Computed density of states near the Fermi level, net spin moment per atom, degree of spin polarisation near the Fermi level and Fermi velocity of selected crystals of three elements

Calculations with PBEsol in FLEUR MaX-R8.1 provided the density of states near the Fermi level, net spin moment per atom, degree of spin polarisation near the Fermi level and Fermi velocity of the 15 crystals of three elements in the table.

| crystal | structure | DOS within 0.2 eV of the Fermi level (states/eV per atom) | net moment per atom (μB) | degree of spin polarisation (%) | mean Fermi velocity (×10⁵ m/s) |
|---|---|---|---|---|---|
| MnAlCu2 | Heusler | 0.340 | 0.856 | 0.4 | 7.3 |
| MnAlPd2 | Heusler | 0.469 | 1.018 | 19.3 | 6.5 |
| MnGa2Ir | P4/mmm | 0.385 | 0.574 | 12.4 | 5.6 |
| CoRu2Mo | P-6m2 | 1.099 | 0.327 | 1.5 | 3.7 |
| HfCrC2 | P4/mmm | 0.566 | 0.383 | 51.8 | 3.1 |
| FeCoNi2 | Pmmm | 0.849 | 1.386 | 63.0 | 3.0 |
| Co2CuPt | Cm | 1.119 | 0.904 | 66.9 | 2.6 |
| TiCo2Ni | P4/mmm | 0.955 | 0.405 | 49.7 | 2.4 |
| VFeC | P3m1 | 1.010 | 0.291 | 3.8 | 2.3 |
| CoNi2Pt | Pmm2 | 1.330 | 0.877 | 71.2 | 2.2 |
| MnCoSn2 | Heusler | 1.490 | 0.697 | 57.8 | 2.1 |
| VPbO2 | R-3m | 0.992 | 0.443 | 90.4 | 2.1 |
| ZnFeO2 | P-6m2 | 0.719 | 1.012 | 95.9 | 1.8 |
| MnAlCo2 | Heusler | 0.522 | 1.004 | 84.6 | 1.5 |
| Ho2ZnPd | P4/mmm | 8.645 | 1.812 | 92.3 | 0.4 |

ZnFeO2 has the highest degree of spin polarisation near the Fermi level of all entries, 95.9 %, while MnAlCu2 has the lowest degree of spin polarisation near the Fermi level, 0.4 %. A higher degree of spin polarisation near the Fermi level is mostly accompanied by a lower Fermi velocity in this table. Although the degree of spin polarisation near the Fermi level of HfCrC2 (51.8 %) is higher than that of VFeC (3.8 %), the Fermi velocity of HfCrC2 (3.1 ×10⁵ m/s) is higher than that of VFeC (2.3 ×10⁵ m/s).